**Band gaps across crystals that contain chlorine**

This table holds band gaps for 8 crystals that contain chlorine. The values come from PBEsol0 calculations in the unnamed plane-wave code. Structure relaxation was done separately, with PBEsol. No calculation enters the mean atomic mass, which follows from the formula.

| crystal | structure | mean atomic mass (u) | band gap (eV) |
|---|---|---|---|
| In4I2BrCl | Cm | 103.6 | 1.8 |
| In2ICl | C2/m | 98.0 | 1.9 |
| Ag5BrCl4 | I4/mmm | 76.1 | 2.5 |
| Cu5BrCl4 | I4/mmm | 53.9 | 2.8 |
| Li5BrCl4 | I4/mmm | 25.6 | 7.7 |
| Au5BrCl4 | I4/mmm | 120.7 | 0.8 |
| TlCl | rock salt | 119.9 | 3.5 |
| Na5BrCl4 | I4/mmm | 33.7 | 6.6 |

Li5BrCl4 has the largest band gap in the table (7.7 eV), and Au5BrCl4 has the smallest (0.8 eV). Band gap and mean atomic mass mostly move in opposite directions here.

TlCl runs against this: its band gap is larger than that of In2ICl (3.5 eV against 1.9 eV), but its mean atomic mass is higher (119.9 u against 98.0 u). The band gap decreases at every step of the series Cu5BrCl4 2.8 eV, Ag5BrCl4 2.5 eV, Au5BrCl4 0.8 eV, where one element moves down a group.